Band gaps of crystals of three elements

WC calculations with ABINIT were performed for 11 crystals of three elements, and the resulting band gaps are given in the table. Prior to these calculations, all structures were relaxed with r2SCAN. Unlike the other quantities, the mean atomic mass is fixed by the chemical formula and requires no calculation.

```
crystal   structure  band gap (eV)  mean atomic mass (u)
Lu2MgO4      I4/mmm          3.205                  62.6
KGeI3           R3m          1.089                  98.5
HgPbS2         P3m1          0.626                 118.0
HgPbSe2        P3m1          0.336                 141.4
HgPbTe2        P3m1          0.308                 165.7
MgGeN2         P3m1          0.272                  31.2
TiMoS3       P2_1/m          0.000                  48.0
Ca3MgO        Pm-3m          0.000                  32.1
ZrTi2N3        Immm          0.000                  38.2
CoPtW2         Pmm2          0.000                 155.4
Ta5NbSb2      P-4m2          0.000                 155.1
```

Within this table, the band gap shows no systematic dependence on the mean atomic mass.